Calculations with PBEsol in GPAW gave the density and lattice parameter b of 8 crystals of space group P2_1 that contain germanium shown in the table.

```
crystal,density (g/cm³),b (Å)
NiRuGe2,9.6,4.7599
Pd2SiGe,8.7,4.7169
CoNiGe2,8.9,4.6182
CoPdGe2,9.4,4.7535
Re2SiGe,14.0,4.8227
CoNiSiGe,7.8,4.5332
Fe2SiGe,7.6,4.5235
CoMoGe2,9.0,4.7219
```

Among the crystals listed, density is highest for Re2SiGe and lowest for Fe2SiGe, with 14.0 g/cm³ and 7.6 g/cm³ respectively. The data show a general tendency for density to increase as lattice parameter b increases. One exception: lattice parameter b is 4.7169 Å for Pd2SiGe and 4.6182 Å for CoNiGe2, while density is 8.7 g/cm³ for Pd2SiGe and 8.9 g/cm³ for CoNiGe2, so the density of Pd2SiGe is lower despite its larger lattice parameter b.